The values below are bulk modulus, longitudinal speed of sound and shear modulus of 10 crystals of space group I4/mmm, computed with PBE as implemented in the unnamed code.

```
crystal	bulk modulus (GPa)	longitudinal speed of sound (km/s)	shear modulus (GPa)
Ca	17.3	4.22	8.1
Na2Li4MnCl8	24.1	4.30	12.5
Y2InTl5	47.9	2.61	15.7
Nb2S5	56.2	5.80	17.7
LiAgO	64.3	4.25	23.6
Y2Ga5In	63.4	4.05	32.0
Ti2N2O	169.3	8.39	44.4
Ba2Hf2S5O	83.0	5.07	49.0
Pt5Rh3	251.8	4.61	94.0
Hf3CN2	253.2	6.11	180.1
```

As a tendency, the bulk modulus grows with the shear modulus across these crystals. Compare Y2Ga5In and LiAgO: the shear modulus is 32.0 GPa for Y2Ga5In and 23.6 GPa for LiAgO, yet the bulk modulus of Y2Ga5In, 63.4 GPa, is lower than that of LiAgO, 64.3 GPa. The highest bulk modulus in the table belongs to Hf3CN2 (253.2 GPa), the lowest to Ca (17.3 GPa).